# Crystals of space group I4_1/amd: basal-plane product of resistivity and mean free path and Drude plasma energy

For 6 crystals of space group I4_1/amd we calculated the basal-plane product of resistivity and mean free path and Drude plasma energy with PBE, using VASP. The results are collected in the table below. The mean atomic mass given in the table is derived from the composition alone and is not a result of the calculations.

```
crystal	basal-plane product of resistivity and mean free path (×10⁻¹⁶ Ω m²)	mean atomic mass (u)	Drude plasma energy (eV)
AlSb	7.400	74	8.44
CoCu	7.601	61	6.15
FeCu	9.545	60	5.67
LiAg	12.420	57	6.65
NbAl	18.213	60	4.21
TiAl	26.556	37	2.74
```

AlSb shows the highest Drude plasma energy (8.44 eV) and TiAl the lowest (2.74 eV). A larger basal-plane product of resistivity and mean free path is, on the whole, accompanied by a lower Drude plasma energy. The comparison of LiAg with CoCu runs counter to this trend. Although LiAg has the larger basal-plane product of resistivity and mean free path of the two (12.420 ×10⁻¹⁶ Ω m² against 7.601 ×10⁻¹⁶ Ω m²), its Drude plasma energy is higher (6.65 eV against 6.15 eV).